### Computed mean nearest-neighbour distance, surface energy, net spin moment per atom and work function for films that contain iron

This table holds calculated mean nearest-neighbour distance, surface energy, net spin moment per atom and work function for 18 films that contain iron, obtained with PBEsol in VASP 6.6.1.

```
crystal          crystal structure    film  mean nearest-neighbour distance (Å)  surface energy (J/m²)  net moment per atom (μB)  work function (eV)
Fe3Pt(111)              Cu3Au type   6.4 Å                                2.574                  2.251                      2.21               5.024
FeNiB(010)                    Ima2   7.5 Å                                2.032                  3.211                      0.80               4.043
FeSn2(101)                  I4/mcm  10.2 Å                                2.591                  0.927                      0.57               4.229
AlFe3Co2(110)               P4/mmm   5.9 Å                                2.391                  2.417                      1.79               4.811
Fe2Ni(110)                  I4/mmm   6.9 Å                                2.420                  2.767                      2.00               4.567
FeCo2Pt3(110)               P4/mmm   3.8 Å                                2.476                  2.482                      1.42               5.223
FeNiB2(010)                   Amm2   4.3 Å                                1.925                  3.377                      0.34               4.829
FeB(001)                      Pnma   5.9 Å                                1.889                  3.277                      0.86               4.828
Na2CdFeAs2(001)              P-4m2  21.6 Å                                2.773                  0.227                      0.58               2.352
Fe2B(101)                   I4/mcm   6.4 Å                                2.049                  3.147                      1.34               4.413
AlFe3(110)                   Fm-3m   6.0 Å                                2.421                  2.501                      1.67               4.842
Fe3Ni2(001)                   Immm  13.1 Å                                2.409                  2.528                      1.83               4.558
Fe5Co(010)                    Cmmm  17.9 Å                                2.411                  2.851                      2.32               4.956
FeCoO2(110)                 P4/mmm   6.3 Å                                2.065                  0.778                      1.72               3.954
CaMnFeAs2(100)               I-4m2   5.7 Å                                2.466                  1.415                      0.90               3.757
FeMoSi2(100)                  P2_1  14.0 Å                                2.340                  2.978                      0.20               3.950
Fe2NiSi(110)                 F-43m   5.9 Å                                2.369                  2.207                      1.15               4.857
FeCo(110)                CsCl type   5.9 Å                                2.386                  2.651                      2.21               4.983
```

Of all entries, the mean nearest-neighbour distance was largest for Na2CdFeAs2(001) (2.773 Å) and smallest for FeB(001) (1.889 Å). On the whole, the mean nearest-neighbour distance fell as the surface energy rose, though not in every case. One exception was Fe2Ni(110): its surface energy was higher than that of FeCoO2(110) (2.767 J/m² against 0.778 J/m²), yet its mean nearest-neighbour distance was larger (2.420 Å against 2.065 Å).